Here are 7 crystals of space group C2/m with their formation energy, density and volume per atom. Every value comes from a PBEsol calculation run in GPAW.

```
crystal     formation energy (eV/atom)  density (g/cm³)  volume per atom (Å³)
Ta3NbC2                         -0.635             13.4                 13.67
Bi4N3F3                         -0.602              9.3                 16.67
Al3Ir                           -0.457              7.8                 14.52
Sn2SeS                          -0.446              5.8                 24.87
NbW2Si4Ge2                      -0.371              9.3                 14.22
SiGe3                            0.027              4.6                 22.15
Al6In                            0.068              3.7                 17.63
```

- Of all the crystals here, Sn2SeS has the largest volume per atom (24.87 Å³) and Ta3NbC2 the smallest (13.67 Å³).
- There is a clear tendency here for a larger volume per atom to come with a lower density.
- The trend does not hold for Sn2SeS and Al6In. With 24.87 Å³ against 17.63 Å³, Sn2SeS is the one whose volume per atom is larger, but its density is higher (5.8 g/cm³ against 3.7 g/cm³).
- The larger volume per atom of Sn2SeS would, on its own, make it lighter for its size than Al6In. What turns this around is the mean atomic mass, 87.1 u for Sn2SeS and 39.5 u for Al6In. Density is that mass divided by the volume per atom, so Sn2SeS ends up the denser of the two.